## Point defects in crystals that contain tantalum: maximum shift of a host atom, outward shift of the neighbours and gap between filled and empty levels

We now look at 11 point defects in crystals that contain tantalum. Their maximum shift of a host atom, outward shift of the neighbours and gap between filled and empty levels, as given below, come from r2SCAN calculations carried out in the unnamed code.

| crystal | crystal structure | defect | max. shift of a host atom (Å) | mean outward shift of neighbours (Å) | gap between filled and empty levels (eV) |
|---|---|---|---|---|---|
| TaCu3Se4 | P-43m | Cu-on-Ta antisite, cell of 32 atoms | 0.06 | 0.0 | 0.00 |
| TaRuSb | half-Heusler | Sb-on-Ru antisite, cell of 24 atoms | 0.19 | 0.2 | 0.00 |
| Ta3NbN4 | Cmm2 | Nb-on-Ta antisite (site 1 of 2), cell of 32 atoms | 0.01 | 0.0 | 0.00 |
| Ba2LaTaO6 | R-3 | Ba vacancy, cell of 39 atoms | 0.39 | 0.4 | 0.00 |
| ScTaO4 | P2/c | Ta-on-Sc antisite, cell of 24 atoms | 0.08 | 0.0 | 0.02 |
| Ba3MgTaNbO9 | P3m1 | O vacancy (next to 1 Mg and 1 Ta), cell of 29 atoms | 0.12 | 0.1 | 0.16 |
| TaFePb2O6 | Fm-3m | Fe-on-Ta antisite, cell of 40 atoms | 0.09 | -0.1 | 0.29 |
| TaAlO4 | Pbcn | Ta-on-Al antisite, cell of 48 atoms | 0.26 | 0.1 | 0.36 |
| LaYTa2O8 | C2 | Ta vacancy (site 1 of 2), cell of 23 atoms | 1.84 | -0.5 | 0.94 |
| ScTaPb2O6 | Amm2 | Pb vacancy, cell of 29 atoms | 0.68 | 0.2 | 0.96 |
| K3TaO8 | I-42m | O vacancy (5-fold site), cell of 23 atoms | 0.61 | -0.6 | 3.89 |

There is a general tendency for the gap between filled and empty levels to be larger in crystals whose maximum shift of a host atom is larger. Compare the Ba vacancy in Ba2LaTaO6 with the Fe-on-Ta antisite in TaFePb2O6. Although the maximum shift of a host atom of the Ba vacancy in Ba2LaTaO6 (0.39 Å) is larger than that of the Fe-on-Ta antisite in TaFePb2O6 (0.09 Å), the gap between filled and empty levels of the Ba vacancy in Ba2LaTaO6 (0.00 eV) is smaller than that of the Fe-on-Ta antisite in TaFePb2O6 (0.29 eV).